### Work function and net spin moment per atom for a set of films with (110) faces

The following 13 films with (110) faces were calculated with PBE, using GPAW 26.7.0. For each crystal the table shows the work function and net spin moment per atom. The crystal structures had been relaxed with PBEsol before these calculations.

| crystal | crystal structure | film | work function (eV) | net moment per atom (μB) |
|---|---|---|---|---|
| Co(110) | fcc | 6.1 Å | 3.506 | 1.7 |
| CoCuAg2(110) | P4mm | 7.7 Å | 4.317 | 0.4 |
| Ni(110) | – | 7 Å, Ni at the surface | 4.465 | 0.7 |
| MnBe2Co(110) | Heusler | 3.7 Å | 4.500 | 1.0 |
| Mn2AlAu(110) | Pmmm | 4.5 Å | 4.501 | 1.8 |
| MnFe2Co(110) | P4/mmm | 5.9 Å | 4.611 | 2.2 |
| V2PtIr(110) | – | 8 Å, Pt at the surface | 4.761 | 0.2 |
| Fe2Ni3Ru(110) | – | 10 Å, Ru at the surface | 4.825 | 1.3 |
| CoSi(110) | CsCl type | 11.7 Å | 4.835 | 0.2 |
| Fe3Ni5Ru2(110) | – | 9 Å, Ru at the surface | 4.838 | 1.3 |
| FePt(110) | P4/mmm | 11.4 Å | 4.906 | 1.6 |
| FeNiPt2(110) | – | 8 Å, Ni at the surface | 5.031 | 1.1 |
| Ni2AgAu(110) | – | 8 Å, Au at the surface | 5.113 | 0.2 |

- With work functions of 4.835 eV and 4.838 eV, CoSi(110) and Fe3Ni5Ru2(110) are hardly different in this respect. Their net spin moments per atom, 0.2 μB and 1.3 μB, are clearly apart.
- The work function and the net spin moment per atom do not appear to be related in any clear way for these crystals.
- Averaged over the 3 crystals that contain manganese, the net spin moment per atom is 1.7 μB. For the remaining crystals the mean is 0.9 μB.